Crystals of space group Imm2, calculated density and mean nearest-neighbour distance

The table lists density and mean nearest-neighbour distance for 15 crystals of space group Imm2, calculated with PBE in VASP.

\begin{tabular}{lrr}
\hline
crystal & density (g/cm³) & mean nearest-neighbour distance (Å) \\
\hline
TaMoN2 & 11.967 & 2.19 \\
Al2CoPt2 & 11.868 & 2.49 \\
ZrHf2Ti2N5 & 9.238 & 2.21 \\
LuYGaN3 & 8.095 & 2.27 \\
Pb5Se2S3 & 7.562 & 2.98 \\
ZrAl2PbO6 & 6.857 & 1.98 \\
GeBi2Te2Se2 & 6.631 & 2.79 \\
NbPtSe2S2 & 6.534 & 2.45 \\
BaSrCuO3 & 5.674 & 2.18 \\
Si2Ge3Pb & 5.261 & 2.50 \\
BaTiAl2O6 & 5.013 & 1.96 \\
LaNdAl2Si2 & 4.861 & 2.71 \\
LaPrAl2Si2 & 4.815 & 2.71 \\
Al4GaAs5 & 3.887 & 2.48 \\
AlB3As2N2 & 3.016 & 1.77 \\
\hline
\end{tabular}

Of all entries, TaMoN2 has the highest density (11.967 g/cm³) and AlB3As2N2 the lowest (3.016 g/cm³). Sorting by density leaves the mean nearest-neighbour distance without a clear pattern. As a rule, PBE slightly overestimates volumes and so slightly underestimates densities. Some of these crystals exist only on paper, and calculations like these do not show which can be made.